Calculated net spin moment per atom, degree of spin polarisation near the Fermi level and density of states near the Fermi level for 9 crystals that contain titanium are tabulated here. Method: LDA, program: Quantum ESPRESSO 7.5. The crystal structures had been relaxed with PBEsol before these calculations. The atomic mass column is taken from the formula and was not calculated.

```
crystal       structure  net moment per atom (μB)  degree of spin polarisation (%)  mean atomic mass (u)  DOS within 0.2 eV of the Fermi level (states/eV per atom)
Ca2TiCrO6        P4/mmm                      0.20                             93.5                    28                                                       0.27
TiCrO3              R-3                      0.45                             19.5                    30                                                       0.37
TiFeO3              R3c                      0.80                             99.4                    30                                                       0.43
SrTi3O6          P4/mmm                      0.17                             74.7                    33                                                       0.56
BaTi3O6          P4/mmm                      0.16                             69.3                    38                                                       0.56
TiVSi      half-Heusler                      0.99                             37.3                    42                                                       1.24
LaTiO3             P3m1                      0.17                             63.7                    47                                                       0.64
Hf2TiCrN4          Pmm2                      0.23                              0.8                    64                                                       0.39
TiFePd6          P4/mmm                      0.56                             20.7                    93                                                       0.61
```

This table shows no consistent relation between the degree of spin polarisation near the Fermi level and the net spin moment per atom. The net spin moment per atom ranges from 0.16 μB for BaTi3O6 to 0.99 μB for TiVSi.